Results for crystals of space group R-3m: volume per atom, density and formation energy

Calculations with LDA in SIESTA gave the volume per atom, density and formation energy listed here for 16 crystals of space group R-3m. The mean atomic mass was derived from the formula rather than computed.

| crystal | volume per atom (Å³) | mean atomic mass (u) | density (g/cm³) | formation energy (eV/atom) |
|---|---|---|---|---|
| NbCu | 14.44 | 78.2 | 9.0 | 0.28 |
| Cu7Mo6 | 12.69 | 78.5 | 10.3 | 0.18 |
| V3Bi2 | 18.17 | 114.2 | 10.4 | 0.16 |
| W2SiC | 12.46 | 101.9 | 13.6 | 0.03 |
| CuPt | 13.09 | 129.3 | 16.4 | -0.14 |
| ZnBi2Te4 | 30.12 | 142.0 | 7.8 | -0.17 |
| Hg2TeS | 23.07 | 140.2 | 10.1 | -0.22 |
| SnTe | 31.37 | 123.2 | 6.5 | -0.23 |
| Ta2WB6 | 8.76 | 67.8 | 12.9 | -0.57 |
| Pb4Sb2Te2S5 | 26.43 | 114.4 | 7.2 | -0.57 |
| CdSnS2 | 21.35 | 73.8 | 5.7 | -0.61 |
| TaMo3N4 | 9.96 | 65.6 | 10.9 | -0.91 |
| Sc2SnTe4 | 28.91 | 102.7 | 5.9 | -0.92 |
| GaAgO2 | 11.66 | 52.4 | 7.5 | -1.54 |
| Li4Mn3NiO8 | 7.95 | 23.7 | 5.0 | -2.07 |
| ScTiN2 | 9.89 | 30.2 | 5.1 | -2.57 |

Where the mean atomic mass was higher, the volume per atom was usually larger too. CuPt and Sc2SnTe4 went against this. CuPt had the higher mean atomic mass, 129.3 u against 102.7 u, but its volume per atom, 13.09 Å³, was smaller than the 28.91 Å³ of Sc2SnTe4. Another pair that did not follow the tendency was W2SiC and CdSnS2. W2SiC had the higher mean atomic mass (101.9 u versus 73.8 u), but its volume per atom was smaller, at 12.46 Å³ against 21.35 Å³. W2SiC and Sc2SnTe4 had nearly the same mean atomic mass, 101.9 u and 102.7 u, but clearly different volume per atom: 12.46 Å³ against 28.91 Å³. Compared with measurements, LDA usually gives slightly smaller volumes and therefore slightly higher densities.